## Mean nearest-neighbour distance, work function, density of states near the Fermi level and maximum atomic spin moment of films with (001) faces

This table covers 10 films with (001) faces. Its columns give the mean nearest-neighbour distance, work function, density of states near the Fermi level and maximum atomic spin moment. The numbers come from PBEsol calculations run in VASP 6.6.1.

```
crystal         crystal structure                     film  mean nearest-neighbour distance (Å)  work function (eV)  DOS within 0.2 eV of the Fermi level (states/eV per atom)  max. spin moment of an atom (μB)
MnO(001)                rock salt                    6.5 Å                                2.170               3.179                                                       0.37                             4.264
CrFeSi2(001)                 P2_1                    9.0 Å                                2.273               4.746                                                       0.90                             1.716
GaMo4S8(001)                F-43m                    9.7 Å                                2.305               5.002                                                       0.41                             0.115
CrFe2(001)                   Fmmm                   11.8 Å                                2.387               4.825                                                       1.15                             1.992
FeNi(001)                    C2/m                   17.0 Å                                2.401               4.224                                                       0.89                             2.875
Fe(001)                       fcc                    3.6 Å                                2.406               4.844                                                       0.89                             2.593
Co(001)                         –  10 Å, Co at the surface                                2.413               4.771                                                       1.14                             1.816
Ni(001)                       fcc                   10.4 Å                                2.418               5.053                                                       1.67                             0.718
CoRh(001)                    C2/m                   17.3 Å                                2.501               4.799                                                       1.61                             1.864
Ti3Ag2Au4(001)                  –  13 Å, Ag at the surface                                2.792               4.647                                                       1.06                             0.552
```

The density of states near the Fermi level and the mean nearest-neighbour distance tend to move together. Where the density of states near the Fermi level is higher, the mean nearest-neighbour distance is usually larger too. A few crystals may not follow this. Take CrFe2(001) and Fe(001) as a counterexample. Their density of states near the Fermi level values are 1.15 states/eV per atom and 0.89 states/eV per atom. Their mean nearest-neighbour distance values are 2.387 Å and 2.406 Å. So CrFe2(001) has the higher density of states near the Fermi level, but its mean nearest-neighbour distance is smaller. The density of states near the Fermi level is highest for Ni(001). Its value is 1.67 states/eV per atom. The density of states near the Fermi level is lowest for MnO(001). Its value is 0.37 states/eV per atom.